### Crystals of four elements: band gaps

What follows is a table of band gaps for 9 crystals of four elements, computed with PBEsol in GPAW. For the structures themselves, a prior relaxation with PBE was used. Mean atomic mass in the table comes from the formula, not from the calculations.

| crystal | structure | mean atomic mass (u) | band gap (eV) |
|---|---|---|---|
| Zn4GaInOs2 | R-3m | 103 | 0.00 |
| TiIr3Si3Ge | Pm | 98 | 0.00 |
| AlGa3As2P2 | P3m1 | 56 | 0.76 |
| Al3SbAsP | P3m1 | 51 | 0.51 |
| NbCuWO6 | R3 | 48 | 0.70 |
| K2TaNbO6 | Pmm2 | 45 | 1.74 |
| SrTiAl2O6 | P4/mmm | 29 | 0.38 |
| YMg2VO6 | Cc | 28 | 2.19 |
| Si6GeSnO16 | C2/m | 26 | 3.11 |

Mean band gap: 1.62 eV for the 5 crystals that contain oxygen, 0.32 eV for all the others. In general, a larger band gap goes with a lower mean atomic mass in this table. An exception shows up with AlGa3As2P2, whose band gap of 0.76 eV is larger than that of SrTiAl2O6 (0.38 eV). Its mean atomic mass, 56 u, is nonetheless higher than the 29 u of SrTiAl2O6.